In the table, 9 point defects in crystals that contain silicon are listed together with their outward shift of the neighbours, defect formation energy and maximum shift of a host atom, obtained from MACE-MPA-0 calculations performed in MACE.

```
crystal    crystal structure                                               defect  mean outward shift of neighbours (Å)  defect formation energy (eV)  max. shift of a host atom (Å)
SiO2                  P6_322            O vacancy (site 1 of 2), cell of 35 atoms                                −0.328                          5.69                           0.62
Si11Ge3                  R3m          Si vacancy (site 7 of 11), cell of 41 atoms                                −0.321                          2.03                           0.34
Si2Ge3C3                P3m1           Ge vacancy (site 2 of 3), cell of 31 atoms                                −0.301                         −1.56                           0.44
Hf3Si3N8                  R3                  Si-on-Hf antisite, cell of 28 atoms                                −0.223                          2.20                           0.37
CoNiPtSi6               P3m1                         Ni vacancy, cell of 35 atoms                                −0.141                          2.40                           0.28
Ti2Si3C5                P3m1            C vacancy (site 2 of 5), cell of 29 atoms                                −0.048                          1.65                           0.35
ThCu2Si2              I4/mmm                         Cu vacancy, cell of 24 atoms                                −0.045                          1.04                           0.05
ZrWSi                  P-62m  Si vacancy (next to 3 W and 6 Zr), cell of 26 atoms                                −0.003                          3.91                           0.07
Si5CN8                   I-4                   Si-on-C antisite, cell of 56 atoms                                 0.218                         −5.24                           0.22
```

- The maximum shifts of a host atom roughly run against the outward shifts of the neighbours, with the smaller maximum shifts of a host atom found mostly among the crystals of larger outward shift of the neighbours.
- Compare the Si-on-Hf antisite in Hf3Si3N8 and the Si vacancy in Si11Ge3: the outward shift of the neighbours is larger for the Si-on-Hf antisite in Hf3Si3N8 (−0.223 Å against −0.321 Å), whereas the maximum shift of a host atom of the Si-on-Hf antisite in Hf3Si3N8 is larger (0.37 Å against 0.34 Å). This does not follow the tendency.
- The outward shifts of the neighbours range from −0.328 Å for the O vacancy in SiO2 to 0.218 Å for the Si-on-C antisite in Si5CN8.

Energies are given for neutral defects, with the pure elements as reference for the exchanged atoms.